Listed are 7 crystals that contain platinum and their formation energy, transverse speed of sound and shear modulus. The calculations used MACE-MPA-0 and were carried out in MACE.

```
crystal    structure  formation energy (eV/atom)  transverse speed of sound (km/s)  shear modulus (GPa)
NiPtRu2         P2/m                       0.114                             3.099                  133
Fe5Pt2Os        Cmmm                      −0.010                             2.446                   81
FeNi6Pt         Pmm2                      −0.055                             2.760                   81
Fe3Co4Pt5       Pmmm                      −0.161                             2.627                   98
TiFe3NiPt       Amm2                      −0.252                             2.461                   61
LiAu2Pt         P2/m                      −0.280                             1.496                   34
Al6PtRu5        C2/m                      −0.783                             3.807                  127
```

At one end of the transverse speed of sound column stands Al6PtRu5 with 3.807 km/s. At the other end stands LiAu2Pt with 1.496 km/s. Crystals with a higher transverse speed of sound tend to have a higher shear modulus as well. Not every crystal fits. FeNi6Pt has the higher transverse speed of sound (2.760 km/s, against 2.627 km/s for Fe3Co4Pt5) but the lower shear modulus (81 GPa, against 98 GPa).